## Computed density of states near the Fermi level, surface energy and mean nearest-neighbour distance across films that contain antimony

All 12 films that contain antimony in the table were run with PBEsol in GPAW, and the columns give density of states near the Fermi level, surface energy and mean nearest-neighbour distance.

```
crystal,crystal structure,film,DOS within 0.2 eV of the Fermi level (states/eV per atom),surface energy (J/m²),mean nearest-neighbour distance (Å)
Rb2SbCl6(111),Fm-3m,17.5 Å,0.360,0.06,2.7271
InAuSb2(11-20),P3m1,8.6 Å,0.125,0.20,2.6903
Ga3SbS4(100),I4/mmm,13.5 Å,0.370,0.23,2.5803
GeSb(001),rock salt,5.7 Å,0.372,0.27,2.7095
VSbTe4(100),Pmn2_1,5.4 Å,0.521,0.31,2.6188
AuGe2SbTe5(11-20),P3m1,6.4 Å,0.368,0.39,2.7165
VGe2Sb(11-20),R3m,5.4 Å,0.522,0.71,2.5150
CrPtSb2(10-10),P-3m1,10.7 Å,0.499,0.84,2.6940
Mg2Cu2SnSb(100),Pmn2_1,4.3 Å,0.366,0.90,2.5790
LaSbTe(100),P4/nmm,6.5 Å,0.773,1.00,3.1091
Cu2Sb(100),P4/nmm,5.9 Å,0.589,1.05,2.5126
TiGeSb(100),P4/nmm,5.5 Å,0.900,1.55,2.7120
```

In general, a higher surface energy comes with a higher density of states near the Fermi level in this table. Mg2Cu2SnSb(100) goes against this: its surface energy is higher than that of VSbTe4(100) (0.90 J/m² against 0.31 J/m²), yet its density of states near the Fermi level is lower, 0.366 states/eV per atom against 0.521 states/eV per atom. TiGeSb(100) has the highest density of states near the Fermi level here (0.900 states/eV per atom), and InAuSb2(11-20) the lowest (0.125 states/eV per atom).